Crystals of three elements: calculated volume per atom and formation energy

We compute the volume per atom and formation energy of 20 crystals of three elements with PW91, using Quantum ESPRESSO, and collect the results in the table below. The mean atomic mass column reflects the composition only and is not a result of the calculations.

\begin{tabular}{lrrr}
\hline
crystal & mean atomic mass (u) & volume per atom (Å³) & formation energy (eV/atom) \\
\hline
LiHg2Si2 (P4/mbm) & 92.9 & 20.0 & 0.2074 \\
TaVMo (P3m1) & 109.3 & 15.8 & -0.0594 \\
TaWMo (P3m1) & 153.6 & 16.6 & -0.0981 \\
GaInSb2 (P3m1) & 107.0 & 33.1 & -0.1161 \\
Nb6BiSb (Pm-3) & 111.0 & 18.9 & -0.1185 \\
LiMgSn (half-Heusler) & 50.0 & 22.2 & -0.1232 \\
GaInAs2 (P3m1) & 83.6 & 26.6 & -0.2621 \\
LiBeSb (P6\_3mc) & 45.9 & 17.0 & -0.2792 \\
Ta2Si3Ge (Amm2) & 86.5 & 15.2 & -0.2892 \\
Li2InRh (F-43m) & 57.9 & 15.8 & -0.3842 \\
Li2GaRh (F-43m) & 46.6 & 13.5 & -0.4899 \\
YGaN2 (P4/mmm) & 46.7 & 12.9 & -0.6698 \\
Al2Ru3Si (P-3m1) & 64.2 & 13.2 & -0.6764 \\
LiRh2Si2 (P4/mbm) & 53.8 & 13.7 & -0.7390 \\
ZrTaC2 (P4/mmm) & 74.0 & 12.0 & -0.8155 \\
ZrTiC2 (P4/mmm) & 40.8 & 11.7 & -0.8423 \\
Zr4C3N (Pm-3m) & 51.9 & 12.8 & -1.2050 \\
HfNb2N3 (P-3m1) & 67.7 & 11.1 & -1.2837 \\
ZrNb2N3 (P-3m1) & 53.2 & 11.2 & -1.2896 \\
Y2PN (P4/mmm) & 55.7 & 19.0 & -1.4114 \\
\hline
\end{tabular}

GaInSb2 has the largest volume per atom in the table (33.1 Å³), and HfNb2N3 has the smallest volume per atom (11.1 Å³). The volume per atom and the formation energy follow a common trend: where the volume per atom is larger, the formation energy is usually higher too. Y2PN and Li2GaRh illustrate a departure: the volume per atom is 19.0 Å³ for Y2PN and 13.5 Å³ for Li2GaRh, but the formation energy of Y2PN (−1.4114 eV/atom) is lower than that of Li2GaRh (−0.4899 eV/atom). Nb6BiSb and Y2PN have nearly the same volume per atom (18.9 Å³ and 19.0 Å³) but clearly different formation energy (−0.1185 eV/atom and −1.4114 eV/atom). For the 3 entries that contain indium, the average volume per atom comes to 25.2 Å³, while the remaining entries average 15.1 Å³.